### Computed elastic constant C33 and Debye temperature for a set of crystals that contain bismuth

Calculated values of elastic constant C33 and Debye temperature are reported here for 17 crystals that contain bismuth. They were obtained with MACE 0.3.16 at the MACE-MPA-0 level.

<table>
<tr><th>crystal</th><th>C33 (GPa)</th><th>elastic Debye temperature (K)</th></tr>
<tr><td>BaMg2Bi2 (P-3m1)</td><td>46.6</td><td>188</td></tr>
<tr><td>KBiO3 (R-3)</td><td>70.6</td><td>248</td></tr>
<tr><td>K2NbBiO6 (R3)</td><td>73.5</td><td>312</td></tr>
<tr><td>BaRu2Bi2 (I4/mmm)</td><td>75.9</td><td>199</td></tr>
<tr><td>CeCu2BiSe2O2 (P4mm)</td><td>80.5</td><td>233</td></tr>
<tr><td>Ca4BiAs (I4mm)</td><td>84.4</td><td>258</td></tr>
<tr><td>Cd3BiO8 (R-3m)</td><td>88.0</td><td>210</td></tr>
<tr><td>LaLuBiAs (R3m)</td><td>93.0</td><td>216</td></tr>
<tr><td>CaBiAsO6 (P312)</td><td>115.3</td><td>402</td></tr>
<tr><td>La2FeBiO6 (R-3)</td><td>125.5</td><td>296</td></tr>
<tr><td>ScFeBi2O6 (R-3)</td><td>129.3</td><td>364</td></tr>
<tr><td>Hf12CoAgBi4 (P-62m)</td><td>132.0</td><td>223</td></tr>
<tr><td>HfNiBi2O6 (R3)</td><td>149.3</td><td>322</td></tr>
<tr><td>CrBiO3 (R32)</td><td>154.8</td><td>325</td></tr>
<tr><td>Zr5Bi3Sb (P6_3/mcm)</td><td>161.5</td><td>261</td></tr>
<tr><td>NiSiBi2O6 (R3)</td><td>171.6</td><td>395</td></tr>
<tr><td>LiSn2BiO6 (P4/mmm)</td><td>271.6</td><td>440</td></tr>
</table>

LiSn2BiO6 shows the highest Debye temperature of all entries, 440 K. At the other end of the range lies BaMg2Bi2, with 188 K. On the whole, the Debye temperature tends to be higher where the elastic constant C33 is higher. A comparison of Hf12CoAgBi4 and K2NbBiO6 runs against this tendency. Hf12CoAgBi4 has the higher elastic constant C33 of the two (132.0 GPa against 73.5 GPa), while its Debye temperature (223 K) is lower than that of K2NbBiO6 (312 K).